# Maximum zone-centre phonon frequency without LO shift and elastic constant C12 for a set of crystals that contain antimony

We calculated maximum zone-centre phonon frequency without LO shift and elastic constant C12 for 10 crystals that contain antimony with PET-OMAD-S. UPET was used for all runs. The results are listed below.

\begin{tabular}{lrrr}
\hline
crystal & structure & max. phonon at Γ, no LO shift (cm⁻¹) & C12 (GPa) \\
\hline
Al2GaSbN4 & P-42m & 576 & 136 \\
Cu3SbTe4 & P-43m & 166 & 41 \\
GaIn2SbAs2 & I-4m2 & 227 & 24 \\
BSi2Sb & I-42d & 720 & 55 \\
Ba2TiSbS6 & P-3m1 & 339 & 27 \\
Li2TaSbO6 & P4/m & 849 & 127 \\
GaB2SbAs2 & P3m1 & 628 & 52 \\
Ga4SbAs3 & P-43m & 245 & 44 \\
AlBSbP & P3m1 & 653 & 58 \\
CuSbN2 & I-42d & 591 & 119 \\
\hline
\end{tabular}

The highest maximum zone-centre phonon frequency without LO shift is found for Li2TaSbO6, with 849 cm⁻¹. The lowest is found for Cu3SbTe4, with 166 cm⁻¹. Crystals with a higher maximum zone-centre phonon frequency without LO shift mostly have a higher elastic constant C12 as well. The tendency does not hold for BSi2Sb and Al2GaSbN4. Here BSi2Sb has the higher maximum zone-centre phonon frequency without LO shift, 720 cm⁻¹ against 576 cm⁻¹, but a lower elastic constant C12, 55 GPa against 136 GPa. Splitting the table, the 3 crystals that contain boron average 667 cm⁻¹ in maximum zone-centre phonon frequency without LO shift. The others average 428 cm⁻¹.